Formation energy, density and mean nearest-neighbour distance across crystals of space group C2/m

Take 7 crystals of space group C2/m. Their formation energy, density and mean nearest-neighbour distance were worked out with SevenNet-l3i5+D3(BJ) in SevenNet 0.13.0, and that is what the table shows. The mean atomic mass isn't a result of the calculations. It follows directly from the formula.

| crystal | mean atomic mass (u) | formation energy (eV/atom) | density (g/cm³) | mean nearest-neighbour distance (Å) |
|---|---|---|---|---|
| Si3SnO8 | 27.58 | -2.3937 | 5.174 | 1.81 |
| TiGe3O8 | 32.81 | -2.0307 | 5.548 | 1.90 |
| YScN2 | 40.47 | -1.9402 | 5.197 | 2.29 |
| Mg3Bi2S2Cl8 | 55.91 | -1.2848 | 3.781 | 2.60 |
| Li2LuBiS4 | 65.76 | -1.4319 | 5.571 | 2.64 |
| Hf2SnS6 | 74.23 | -1.3052 | 5.634 | 2.55 |
| Sb4Te3Se3 | 110.68 | -0.2073 | 6.393 | 2.89 |

Of all the crystals here, the mean nearest-neighbour distance is largest for Sb4Te3Se3 (2.89 Å) and smallest for Si3SnO8 (1.81 Å). Looking across the table, a higher formation energy tends to come with a larger mean nearest-neighbour distance. Compare Mg3Bi2S2Cl8 with Li2LuBiS4. The formation energy is higher for Mg3Bi2S2Cl8 (-1.2848 eV/atom against -1.4319 eV/atom), but the mean nearest-neighbour distance of Mg3Bi2S2Cl8 is smaller (2.60 Å against 2.64 Å).